Crystals that contain mercury, with computed shear modulus, transverse speed of sound and elastic constant C12

Listed below are the shear modulus, transverse speed of sound and elastic constant C12 of 16 crystals that contain mercury. None of the values is taken from experiment: each was calculated with PET-OMat-S, with UPET 0.3.1 used for the runs.

| crystal | structure | shear modulus (GPa) | transverse speed of sound (km/s) | C12 (GPa) |
|---|---|---|---|---|
| RbHgBr3 | cubic perovskite | 7.7 | 1.3 | 15.0 |
| Zn2HgTe3 | I-4m2 | 18.4 | 1.7 | 17.4 |
| Hg5Te4Se | R3m | 14.0 | 1.4 | 21.6 |
| MgHg4Se5 | I-4m2 | 14.9 | 1.5 | 22.7 |
| Ga2HgS4 | I-4 | 21.7 | 2.2 | 25.3 |
| Cd3Hg3Te5Se | P3m1 | 13.1 | 1.4 | 28.2 |
| Zn2Hg6Te6SeS | R3m | 14.1 | 1.4 | 28.5 |
| Hg3TeS2 | P3m1 | 12.4 | 1.3 | 29.3 |
| GaAgHg2Te4 | I-42m | 14.7 | 1.5 | 29.9 |
| Be4HgTe5 | I-4 | 29.8 | 2.3 | 30.6 |
| MgHgTeSe | P3m1 | 13.8 | 1.6 | 33.0 |
| Ni2HgSe3 | P-3m1 | 17.5 | 1.5 | 34.0 |
| Cd2HgSe2S | P3m1 | 15.5 | 1.6 | 34.7 |
| Hg4Se3S | P3m1 | 14.8 | 1.4 | 35.7 |
| ZnCdHgS3 | P3m1 | 20.3 | 1.9 | 38.4 |
| Zn3CdHgS5 | R3m | 24.6 | 2.2 | 43.5 |

The highest shear modulus in the table is found for Be4HgTe5, at 29.8 GPa, and the lowest shear modulus for RbHgBr3, at 7.7 GPa. The shear modulus and the transverse speed of sound are seen to rise together in most cases, so that crystals with a higher shear modulus tend to show a higher transverse speed of sound. An exception to this is found in Hg4Se3S and MgHgTeSe. The shear modulus of Hg4Se3S is higher (14.8 GPa against 13.8 GPa), yet its transverse speed of sound is lower, at 1.4 km/s compared with 1.6 km/s.